## Table of crystals of space group P-31c with formation energy, volume per atom and density

We calculate formation energy, volume per atom and density for 13 crystals of space group P-31c with PBEsol, running VASP 6.6.1, and list the results below. The mean atomic mass is not a calculated result. It follows directly from the formula.

| crystal | formation energy (eV/atom) | mean atomic mass (u) | volume per atom (Å³) | density (g/cm³) |
|---|---|---|---|---|
| CaLiAlF6 | -3.6070 | 20.89 | 11.60 | 2.99 |
| Li2MnF6 | -2.6721 | 20.31 | 10.29 | 3.28 |
| Si6O | 0.0749 | 26.36 | 13.02 | 3.36 |
| KPtS6I | 0.0474 | 61.49 | 26.88 | 3.80 |
| LiGaPtCl6 | -0.8742 | 53.83 | 19.68 | 4.54 |
| LiGaPdF6 | -2.1263 | 33.01 | 11.33 | 4.84 |
| Ti2Te3 | -0.7620 | 95.71 | 23.84 | 6.67 |
| Cr2Te3 | -0.1409 | 97.36 | 23.66 | 6.83 |
| Cr3O | -0.4599 | 43.00 | 9.93 | 7.19 |
| Sn6O | -0.2187 | 104.04 | 23.14 | 7.47 |
| Nb6CN2 | -0.9490 | 66.38 | 13.32 | 8.27 |
| Ru3O | 0.0184 | 79.80 | 12.12 | 10.94 |
| W3O | -0.0968 | 141.88 | 13.45 | 17.52 |

The volume per atom is largest for KPtS6I (26.88 Å³) and smallest for Cr3O (9.93 Å³). The table shows the mean atomic mass mostly following the volume per atom: larger volume per atom, higher mean atomic mass. Not every pair follows the pattern. For KPtS6I and W3O, the volumes per atom are 26.88 Å³ and 13.45 Å³, so KPtS6I has the larger volume per atom, yet the mean atomic masses are 61.49 u and 141.88 u, and the mean atomic mass of KPtS6I is the lower one. Nb6CN2 matches W3O closely in volume per atom (13.32 Å³ against 13.45 Å³) but not in mean atomic mass, where it has 66.38 u against 141.88 u. The 3 crystals that contain fluorine have a mean volume per atom of 11.07 Å³. The others average 17.90 Å³.